**Calculated densities of states near the Fermi level of crystals of space group Pm-3m**

Listed here are 8 crystals of space group Pm-3m with their densities of states near the Fermi level. The values were calculated with MS2, using GPAW. Structural relaxation had been carried out earlier with PBEsol. The column of mean atomic mass is fixed by the formula of each crystal and is not a computed result.

<table>
<tr><th>crystal</th><th>mean atomic mass (u)</th><th>DOS within 0.2 eV of the Fermi level (states/eV per atom)</th></tr>
<tr><td>Ti3TlC</td><td>72.00</td><td>0.753</td></tr>
<tr><td>Ti3InC</td><td>54.09</td><td>0.636</td></tr>
<tr><td>Sn</td><td>118.71</td><td>0.548</td></tr>
<tr><td>Ti3AlC</td><td>36.52</td><td>0.543</td></tr>
<tr><td>In</td><td>114.82</td><td>0.523</td></tr>
<tr><td>Sb</td><td>121.76</td><td>0.471</td></tr>
<tr><td>NbO</td><td>54.45</td><td>0.349</td></tr>
<tr><td>LaB6</td><td>29.11</td><td>0.126</td></tr>
</table>

- At one end of the range stands Ti3TlC, with a density of states near the Fermi level of 0.753 states/eV per atom. At the other stands LaB6, with 0.126 states/eV per atom.
- Sorting the crystals by density of states near the Fermi level leaves the mean atomic mass without any clear pattern.
- Sn and Ti3AlC have almost the same density of states near the Fermi level (0.548 states/eV per atom and 0.543 states/eV per atom), but their mean atomic masses differ clearly: 118.71 u against 36.52 u.
- The 3 crystals that contain titanium have a mean density of states near the Fermi level of 0.644 states/eV per atom, against 0.403 states/eV per atom for the others.